We consider 20 crystals of three elements. Their minimum direct gaps were calculated at the PBE+D3 level with Quantum ESPRESSO and are listed in the table. Relaxation of the crystal structures had been carried out earlier, with PBE+D3(BJ). The column for the mean atomic mass is derived from the formula rather than from the calculations.

| crystal | mean atomic mass (u) | minimum direct gap (eV) |
|---|---|---|
| AlB3N4 (Imm2) | 14 | 2.772 |
| AlB3N4 (Pmm2) | 14 | 2.830 |
| B2AsN (Cmm2) | 28 | 0.349 |
| SbPF10 (P-1) | 29 | 4.135 |
| BiPF10 (P-1) | 36 | 1.884 |
| Mg2BrCl3 (P3m1) | 39 | 4.607 |
| Al2SeS (P-6m2) | 41 | 2.380 |
| Al4Se3S (P-6m2) | 47 | 2.077 |
| CdGeCl6 (R3) | 50 | 2.541 |
| GaInS2 (P6_3mc) | 62 | 0.991 |
| CdSnO2 (P4mm) | 66 | 1.135 |
| Sn2SeS3 (P3m1) | 69 | 1.015 |
| GaInSe2 (R3m) | 86 | 0.328 |
| Ga2TeSe (P-3m1) | 87 | 0.385 |
| CdHgBr4 (P-4m2) | 105 | 1.673 |
| BiIO (P4/nmm) | 117 | 1.860 |
| BiSI (Pnma) | 123 | 1.771 |
| Hg3SeS2 (C2) | 124 | 0.867 |
| Bi3SbTe6 (R3m) | 151 | 0.160 |
| PbBi4Te7 (P-3m1) | 161 | 0.333 |

- Among these crystals, Mg2BrCl3 has the largest minimum direct gap, 4.607 eV, and Bi3SbTe6 the smallest, 0.160 eV.
- A larger minimum direct gap is mostly accompanied by a lower mean atomic mass in this set, though not in every case.
- Compared with B2AsN, BiIO has a larger minimum direct gap (1.860 eV versus 0.349 eV) but a mean atomic mass that is higher (117 u versus 28 u), contrary to the general tendency.
- BiSI and GaInS2 also depart from the trend. Although BiSI has the larger minimum direct gap of the two, 1.771 eV compared with 0.991 eV, its mean atomic mass is higher, 123 u against 62 u.